**Single layers: density of states near the Fermi level, work function and mean nearest-neighbour distance**

For 7 single layers, the density of states near the Fermi level, work function and mean nearest-neighbour distance were calculated with RPBE using SIESTA, and the results are collected in the table below.

| crystal | DOS within 0.2 eV of the Fermi level (states/eV per atom) | work function (eV) | mean nearest-neighbour distance (Å) |
|---|---|---|---|
| TaSnS4 | 0.5 | 6.0 | 2.527 |
| TiTaS4 | 0.6 | 5.9 | 2.482 |
| TaMoS4 | 0.4 | 5.8 | 2.457 |
| TaWS4 | 0.4 | 5.7 | 2.455 |
| Ga4Bi2Te3Se6 | 0.2 | 5.4 | 2.717 |
| TiSeS | 0.2 | 5.4 | 2.505 |
| Ti2Se3S | 0.2 | 5.3 | 2.520 |

Crystals with a higher density of states near the Fermi level tend to have a larger work function as well, although the trend is not perfect. The trend does not hold everywhere. Compare TiTaS4 and TaSnS4, with a density of states near the Fermi level of 0.6 states/eV per atom and 0.5 states/eV per atom respectively. Although TiTaS4 has the higher density of states near the Fermi level, its work function of 5.9 eV is smaller than the 6.0 eV found for TaSnS4. The mean work function is 5.4 eV among the 3 crystals that contain selenium and 5.8 eV among the remainder.